I run LDA calculations in VASP 6.6.1 for 10 crystals of space group P3m1, and the table shows the resulting volume per atom, formation energy and density. The mean atomic mass is not a calculated result. It follows from the formula alone.

```
crystal    mean atomic mass (u)  volume per atom (Å³)  formation energy (eV/atom)  density (g/cm³)
Si3GeO8                    23.7                  17.7                      -2.782              2.2
HfNbV2N4                   53.7                   9.5                      -1.545              9.3
ZrHf2Se5S                  97.2                  23.0                      -1.391              7.0
W2TeS3                     98.6                  18.7                      -0.732              8.7
Ta3AlCo8                   86.8                  11.7                      -0.336             12.3
Ga6Sb5As                   91.8                  26.9                      -0.136              5.7
Nb2GeC                     67.6                  16.3                       0.208              6.9
Si5Pb                      57.9                  22.5                       0.253              4.3
Si2SnPb                    95.5                  27.5                       0.306              5.8
SiPbC2                     64.8                  13.8                       0.865              7.8
```

The volume per atom tells you little about the formation energy here. The two show no clear link in this table. Of the crystals in the table, 3 contain lead. Their mean formation energy is 0.475 eV/atom, against -0.959 eV/atom for the others. The formation energy is highest for SiPbC2, at 0.865 eV/atom, and lowest for Si3GeO8, at -2.782 eV/atom.

LDA usually gives volumes slightly smaller than measured, and so densities slightly too high.